We calculated the lattice parameter b, formation energy and net spin moment per atom of 10 crystals of space group Pmm2 that contain bromine with rev-vdW-DF2, using VASP, and the results are collected in the table.

| crystal | b (Å) | formation energy (eV/atom) | net moment per atom (μB) |
|---|---|---|---|
| Cr2SbIBr2 | 5.6561 | -0.386 | 1.10 |
| Cr2SBr2O | 4.4276 | -1.060 | 1.00 |
| Cr2PIBr2 | 5.3630 | -0.425 | 1.00 |
| Cr2AsIBr2 | 5.4444 | -0.417 | 1.00 |
| Cr4S3Br4O | 4.5880 | -0.966 | 1.00 |
| CrCoS2Br2 | 4.5701 | -0.724 | 0.50 |
| TiNiBr2O2 | 3.8482 | -1.744 | 0.33 |
| Ni2SBr2O | 4.2700 | -0.539 | 0.07 |
| ZrMnBr2O2 | 3.9824 | -2.166 | 0.00 |
| MnSnBr2O2 | 3.9862 | -1.292 | 0.00 |

There is a tendency here: where the lattice parameter b is larger, the formation energy is mostly higher as well. Cr4S3Br4O does not fit this tendency: its lattice parameter b is larger than that of Ni2SBr2O (4.5880 Å against 4.2700 Å), yet its formation energy is lower (-0.966 eV/atom against -0.539 eV/atom).